Calculated maximum atomic spin moment and maximum gap near the Fermi level of point defects in crystals that contain silicon

Below are the maximum atomic spin moment and maximum gap near the Fermi level of 14 point defects in crystals that contain silicon. They were calculated, not measured. The method was SCAN, and the program was VASP. The crystal structures had been relaxed with r2SCAN before these calculations.

```
crystal     crystal structure                                                   defect  max. spin moment of an atom (μB)  max. gap near the Fermi level (eV)
Al2SiO5                   P-1                               Mg-doped, cell of 32 atoms                              0.12                                 6.4
MgSiAs2                 I-42d                      Mg-on-Si antisite, cell of 32 atoms                              0.14                                 1.4
Mg2SiO4                Cmc2_1                               Ga-doped, cell of 42 atoms                              0.14                                 5.3
Na2CdSiO4              C222_1                               In-doped, cell of 32 atoms                              0.20                                 2.5
HfSiO4               I4_1/amd                               Br-doped, cell of 36 atoms                              0.24                                 2.6
SiP                         –  Si-on-P antisite (site 1 of 3), sheet, cell of 36 atoms                              0.25                                 1.1
SiGe3O8                   R-3                               Sb-doped, cell of 24 atoms                              0.30                                 1.2
Si2GeO6                    C2                               Bi-doped, cell of 36 atoms                              0.32                                 3.7
MgSiO3                   Cmcm                                                   25% Bi                              0.42                                 3.0
SiGe5N8                    Pm                                                   10% In                              0.44                                 1.9
SnSiO4                P-42_1m                             Sn vacancy, cell of 23 atoms                              0.50                                 1.6
Sc2Si2O7                 C2/m                             Sc vacancy, cell of 32 atoms                              0.58                                 4.3
SiO2                       C2                                                  4.17% N                              0.59                                 3.8
Mg3In2SiO8                 Cm               In vacancy (site 1 of 2), cell of 27 atoms                              0.63                                 2.2
```

The maximum gap near the Fermi level and the maximum atomic spin moment show no clear relation in this table. The maximum atomic spin moment ranges from 0.12 μB for Mg-doped Al2SiO5 to 0.63 μB for the In vacancy in Mg3In2SiO8.